Volume per atom and formation energy across crystals of space group C2/m

Here are calculated volume per atom and formation energy for 12 crystals of space group C2/m. The calculations were done with r2SCAN+D3(BJ) in VASP.

| crystal | volume per atom (Å³) | formation energy (eV/atom) |
|---|---|---|
| GaSbTeSe2 | 26.136 | -0.262 |
| H4C9N2O | 9.461 | -0.070 |
| TaPt2Te6 | 26.829 | -0.327 |
| TaPt2Se6 | 22.145 | -0.520 |
| CuCl2 | 21.147 | -0.748 |
| TaPt2S6 | 19.397 | -0.669 |
| ZrSnSe4 | 26.102 | -0.946 |
| In2TeSe | 29.889 | -0.518 |
| ZrHfS4 | 22.437 | -1.881 |
| Hf2PtS6 | 21.117 | -1.380 |
| Bi2TeSeS | 30.000 | -0.406 |
| ZrSnS4 | 23.060 | -1.157 |

Volume per atom ranges from 9.461 Å³ for H4C9N2O up to 30.000 Å³ for Bi2TeSeS. Knowing the volume per atom of a crystal here tells you little about its formation energy. Down the group, the volume per atom rises each time: TaPt2S6 19.397 Å³, TaPt2Se6 22.145 Å³, TaPt2Te6 26.829 Å³. With almost equal volumes per atom, 22.145 Å³ for TaPt2Se6 and 22.437 Å³ for ZrHfS4, the two still differ clearly in formation energy: -0.520 eV/atom against -1.881 eV/atom.